Volume per atom and band gap of crystals that contain caesium

Below are volume per atom and band gap for 7 crystals that contain caesium. The values come from PBEsol calculations run in VASP 6.6.1.

| crystal | structure | volume per atom (Å³) | band gap (eV) |
|---|---|---|---|
| CsSbI4 | Cmmm | 52.8 | 1.445 |
| Cs2AuAsI6 | Fm-3m | 38.0 | 0.000 |
| Cs2Y2Hg2Se5S | Amm2 | 29.9 | 1.427 |
| CsScBr2Cl | P4/mmm | 29.2 | 0.000 |
| Cs2AlCuCl6 | P-3m1 | 26.1 | 2.227 |
| CsHgAs3O6 | R3 | 20.0 | 1.509 |
| Cs3KP2O6F2 | Pmn2_1 | 19.3 | 4.676 |

Of all entries, CsSbI4 shows the largest volume per atom (52.8 Å³) and Cs3KP2O6F2 the smallest (19.3 Å³). As a rule, where the band gap is larger, the volume per atom is smaller. Against the trend, CsSbI4 has a larger band gap than CsScBr2Cl, 1.445 eV against 0.000 eV, and a volume per atom that is larger, 52.8 Å³ against 29.2 Å³. With band gap values of 1.445 eV and 1.427 eV, CsSbI4 and Cs2Y2Hg2Se5S are almost alike. In volume per atom they are not: 52.8 Å³ against 29.9 Å³.